**Crystals of space group Ccce: computed lattice parameter b, lattice parameter c and minimum optical phonon frequency**

The table lists the lattice parameter b, lattice parameter c and minimum optical phonon frequency of 7 crystals of space group Ccce, which we calculate with MACE-MPA-0 in MACE.

| crystal | b (Å) | c (Å) | min. optical phonon at Γ (cm⁻¹) |
|---|---|---|---|
| Ag4Sn | 14.5982 | 5.00 | -49.9 |
| Ag4Bi | 15.2694 | 5.00 | -48.0 |
| CuSb4 | 12.3162 | 6.47 | 24.3 |
| In4Ag | 12.1757 | 6.50 | 26.7 |
| PtPb4 | 12.4327 | 6.75 | 29.7 |
| In4Cu | 11.9685 | 6.30 | 31.3 |
| In4Au | 12.0518 | 6.52 | 32.3 |

Crystals with a higher minimum optical phonon frequency mostly have a smaller lattice parameter b. A case that does not fit is the comparison of Ag4Bi (minimum optical phonon frequency -48.0 cm⁻¹, lattice parameter b 15.2694 Å) with Ag4Sn (minimum optical phonon frequency -49.9 cm⁻¹, lattice parameter b 14.5982 Å), where the higher minimum optical phonon frequency is accompanied by a larger lattice parameter b.

The table reports phonon frequencies, and negative values in it denote imaginary frequencies. These indicate that the crystal is not stable in the structure we compute.